**Computed band gap and formation energy of selected crystals that contain aluminium**

For 18 crystals that contain aluminium, the band gap and formation energy given here were calculated with r2SCAN+D3(BJ), using GPAW.

| crystal | structure | band gap (eV) | formation energy (eV/atom) |
|---|---|---|---|
| AlSb | wurtzite | 1.432 | -0.232 |
| Al3SbAs2 | I-4m2 | 1.500 | -0.452 |
| Al2AsN | P3m1 | 0.000 | -0.448 |
| Al7GaTe3Se3S2 | Pm | 1.367 | -0.684 |
| Al3B5Sb8 | P3m1 | 0.000 | 0.412 |
| AlP | P4_2/mnm | 2.159 | -0.656 |
| TaAlSe4 | P-6m2 | 0.000 | -0.665 |
| Al2SeS | P-3m1 | 1.576 | -0.929 |
| AlB5P3N3 | P3m1 | 0.000 | -0.306 |
| AlInTe2 | P-6m2 | 1.012 | -0.430 |
| AlSe | C2/m | 1.562 | -0.756 |
| AlGaSbAs | R3m | 0.856 | -0.359 |
| LiAlCd2Se4 | I-42m | 2.247 | -0.991 |
| AlCl3 | R-3 | 6.021 | -1.824 |
| AlP | rock salt | 0.000 | -0.402 |
| AlIn7S8 | Cm | 1.466 | -0.802 |
| ScAlCl6 | R3 | 4.203 | -2.154 |
| Al4Sb3As | P3m1 | 0.768 | -0.291 |

Taken as a whole, the data suggest that a larger band gap is usually accompanied by a lower formation energy. An exception is AlSb compared with TaAlSe4: its band gap is larger, 1.432 eV against 0.000 eV, yet its formation energy, -0.232 eV/atom, is higher than the -0.665 eV/atom of TaAlSe4.